The table below lists mean nearest-neighbour distance, surface energy and ionisation energy for 18 films with (11-20) faces. All values were calculated with PBEsol in GPAW 26.7.0.

| crystal | crystal structure | film | mean nearest-neighbour distance (Å) | surface energy (J/m²) | ionisation energy (eV) |
|---|---|---|---|---|---|
| AlInO3(11-20) | R3m | 9.7 Å | 1.90 | 1.42 | 5.761 |
| AlBP2(11-20) | P3m1 | 3.5 Å | 1.98 | 0.60 | 5.580 |
| ScAlInN3(11-20) | P3m1 | 6.2 Å | 2.02 | 2.13 | 4.474 |
| K2PtC2(11-20) | P-3m1 | 10.2 Å | 2.02 | 0.36 | 2.405 |
| ScInN2(11-20) | P3m1 | 7.1 Å | 2.05 | 1.55 | 4.651 |
| CdSiTeC(11-20) | P3m1 | 7.7 Å | 2.07 | 0.37 | 4.696 |
| Al3AsPN(11-20) | P3m1 | 7.3 Å | 2.11 | 0.43 | 5.321 |
| Cs2SnF6(11-20) | P-3m1 | 9.4 Å | 2.20 | 0.27 | 8.046 |
| AlInTeC(11-20) | R3m | 7.2 Å | 2.20 | 0.43 | 4.645 |
| AlInS3(11-20) | R3c | 6.3 Å | 2.34 | 0.56 | 6.122 |
| Zn2TeS(11-20) | R3m | 6.1 Å | 2.35 | 0.34 | 5.523 |
| Al2GaAs3(11-20) | P3m1 | 4.0 Å | 2.40 | 0.63 | 5.522 |
| GaAlAs2(11-20) | P3m1 | 10.0 Å | 2.44 | 0.67 | 5.308 |
| AlAs(11-20) | wurtzite | 16.2 Å | 2.44 | 0.74 | 5.348 |
| BaTiSe3(11-20) | P3m1 | 9.0 Å | 2.57 | 0.06 | 3.963 |
| ScInSe3(11-20) | P6_3/mmc | 8.6 Å | 2.57 | 0.28 | 5.256 |
| In2SbP(11-20) | P3m1 | 6.6 Å | 2.60 | 0.45 | 5.053 |
| Cs2BrCl(11-20) | R-3m | 7.5 Å | 3.43 | 0.20 | 5.244 |

The ionisation energy does not follow the surface energy in any obvious way here. In this set, the ionisation energy spans 2.405 eV (K2PtC2(11-20)) to 8.046 eV (Cs2SnF6(11-20)). On average, the ionisation energy is 3.915 eV for the 3 crystals that contain carbon and 5.411 eV for the others.